The table lists 8 crystals that contain vanadium. For each one it gives the maximum atomic spin moment, degree of spin polarisation near the Fermi level and density of states near the Fermi level. All values were calculated with PBE+U in VASP. The structures used here come from an earlier relaxation with PBE, which is another method.

```
crystal            max. spin moment of an atom (μB)  degree of spin polarisation (%)  DOS within 0.2 eV of the Fermi level (states/eV per atom)
VAuO2 (R-3m)                                    1.1                            88.44                                                       0.42
TiVO4 (I-4m2)                                   1.1                           100.00                                                       0.61
VO2 (P4_2/mnm)                                  1.2                           100.00                                                       0.58
La2VRuO6 (P4/mmm)                               1.5                            68.15                                                       0.38
Sr2NbVO6 (P4/mmm)                               1.8                            94.07                                                       0.11
La2VCrO6 (P4/mmm)                               2.8                           100.00                                                       0.04
La2VMnO6 (P4/mmm)                               4.0                           100.00                                                       0.30
La2VFeO6 (P4/mmm)                               4.4                            50.57                                                       0.17
```

Take the 4 crystals that contain lanthanum. On average, their degree of spin polarisation near the Fermi level is 79.68 %. The other crystals average 95.63 %. In this table, degree of spin polarisation near the Fermi level and maximum atomic spin moment show no clear relation.